This table lists the band gaps of 10 crystals that contain selenium. The values were calculated with PBE0@PBE in GPAW 26.7.0. The crystal structures had been relaxed with PBEsol before these calculations. The mean atomic mass is not a calculated result. It follows directly from the chemical formula.

| crystal | structure | band gap (eV) | mean atomic mass (u) |
|---|---|---|---|
| Na2H6SeSO10 | P1 | 6.881 | 16.2 |
| ZnBe3Se4 | P-43m | 4.206 | 51.0 |
| SrLi4Se2I2 | P4/mmm | 3.864 | 58.6 |
| Na2MgSe2 | Ibam | 3.721 | 45.6 |
| Na2ZnSe2 | Ibam | 3.537 | 53.9 |
| MgCdSeS | Pmm2 | 3.325 | 61.9 |
| ZnCdSeS | R3m | 2.875 | 72.2 |
| Cd8TeSe4S3 | R3m | 2.022 | 89.9 |
| YAlSe3 | P6_3/mmc | 1.663 | 70.6 |
| RuSe2 | Pa-3 | 1.605 | 86.3 |

Na2H6SeSO10 has a band gap of 6.881 eV. This is the largest band gap in the table. RuSe2 has the smallest band gap, at 1.605 eV. Crystals with a higher mean atomic mass tend to have a smaller band gap. This is a general trend and not a strict rule. One exception can be seen when ZnBe3Se4 is compared with Na2MgSe2. ZnBe3Se4 has the higher mean atomic mass, 51.0 u against 45.6 u. But its band gap is larger, 4.206 eV against 3.721 eV. The mean band gap differs between two groups. It is 4.713 eV for the 3 crystals that contain sodium. It is 2.794 eV for the others. Some of these crystals exist only on paper. Calculations like ours cannot show whether all of them can be made.